In the table, 10 crystals of two elements are given with their bulk modulus and mean nearest-neighbour distance, which were obtained from MEAM calculations in LAMMPS. Mean atomic masses are taken from the formulas and are not results of the calculations.

| crystal | structure | bulk modulus (GPa) | mean atomic mass (u) | mean nearest-neighbour distance (Å) |
|---|---|---|---|---|
| FeNi2 | I4/mmm | 178 | 57.74 | 2.47 |
| AlNi | P4/mmm | 159 | 42.84 | 2.49 |
| Ni4Pd | C2/m | 187 | 68.24 | 2.50 |
| Co3Cu | Cu3Au type | 177 | 60.09 | 2.53 |
| NiCu4 | C2/m | 151 | 62.58 | 2.53 |
| CoCu2 | P-3m1 | 174 | 62.01 | 2.53 |
| Ni3Pd2 | Immm | 186 | 77.78 | 2.53 |
| Co3Pd | P-3m1 | 218 | 70.80 | 2.53 |
| CoCu3 | Cmmm | 166 | 62.39 | 2.53 |
| MgAl | WC type | 50 | 25.64 | 3.02 |

Of all crystals in the table, MgAl has the lowest bulk modulus (50 GPa) and Co3Pd the highest (218 GPa). Crystals with a higher mean atomic mass tend to have a higher bulk modulus as well.

An exception is found for NiCu4 and FeNi2: the mean atomic mass of NiCu4 is higher (62.58 u against 57.74 u), yet its bulk modulus is lower (151 GPa against 178 GPa). The mean bulk modulus is 197 GPa for the 3 crystals that contain palladium and 151 GPa for all others.